Calculated with PBE in the unnamed plane-wave code: formation energy, volume per atom and maximum zone-centre phonon frequency without LO shift for 9 crystals of space group Fm-3m.

```
crystal    formation energy (eV/atom)  volume per atom (Å³)  max. phonon at Γ, no LO shift (cm⁻¹)
Cs2InCuI6                     −0.9405                  40.9                                   111
Rb2TaCl6                      −1.6698                  30.5                                   328
Rb2MoCl6                      −1.4764                  30.1                                   318
ZrNbPb2O6                     −2.1885                  14.2                                   751
SrSn2PbO6                     −1.7356                  13.9                                   766
Fe3Sn                          0.0921                  13.6                                   242
Cu3Ir                          0.1898                  12.7                                   212
LiOsSn2O6                     −1.1327                  12.3                                   771
GaFe3                         −0.0876                  11.9                                   274
```

Maximum zone-centre phonon frequency without LO shift tends to be lower where formation energy is higher. Fe3Sn and Cs2InCuI6 go against this: Fe3Sn has the higher formation energy (0.0921 eV/atom against −0.9405 eV/atom) but the higher maximum zone-centre phonon frequency without LO shift (242 cm⁻¹ against 111 cm⁻¹).

The same holds for LiOsSn2O6 and Rb2TaCl6, with −1.1327 eV/atom and −1.6698 eV/atom for formation energy, and 771 cm⁻¹ and 328 cm⁻¹ for maximum zone-centre phonon frequency without LO shift. So LiOsSn2O6 combines the higher formation energy with the higher maximum zone-centre phonon frequency without LO shift. Crystals that contain oxygen (3 of them) average 763 cm⁻¹ in maximum zone-centre phonon frequency without LO shift. The others average 248 cm⁻¹.